A table of crystals of space group P3m1 with elastic constant C13, volume per atom and bulk modulus

So we have 17 crystals of space group P3m1. For each, the table shows the elastic constant C13, volume per atom and bulk modulus, calculated with SevenNet-0. The code was SevenNet. We cannot tell from these calculations whether each crystal can actually be made. Some exist only on paper.

| crystal | C13 (GPa) | volume per atom (Å³) | bulk modulus (GPa) |
|---|---|---|---|
| TaWMoP3 | 222.78 | 15.0 | 221 |
| MnCo2Ni | 173.75 | 10.6 | 243 |
| Ta2WCN2 | 155.55 | 11.0 | 252 |
| YScAlN3 | 141.94 | 11.6 | 207 |
| TaWMoAs3 | 137.62 | 16.8 | 167 |
| AlWN2 | 136.89 | 11.6 | 181 |
| Zn2CuO3 | 96.57 | 12.2 | 127 |
| MgZnCu2O4 | 94.20 | 12.0 | 119 |
| La2LuY3O9 | 91.04 | 14.6 | 129 |
| Co3Cu4Pt | 82.72 | 12.2 | 161 |
| MgMnO2 | 57.99 | 13.2 | 92 |
| Al3AsP2 | 53.76 | 21.6 | 83 |
| Mg2ZnCd3Se2S4 | 34.78 | 25.4 | 51 |
| AlIn2SbAs2 | 33.43 | 29.6 | 46 |
| Mg7HgTe2S6 | 29.01 | 26.2 | 45 |
| GaIn3Sb2As2 | 28.99 | 31.4 | 38 |
| AlIn2Bi3 | 23.36 | 38.1 | 31 |

Put the bulk modulus next to the elastic constant C13. Mostly, when one goes up, so does the other. But look at Ta2WCN2 and TaWMoP3. Ta2WCN2 has the higher bulk modulus, 252 GPa against 221 GPa. Yet its elastic constant C13 is lower: 155.55 GPa against 222.78 GPa.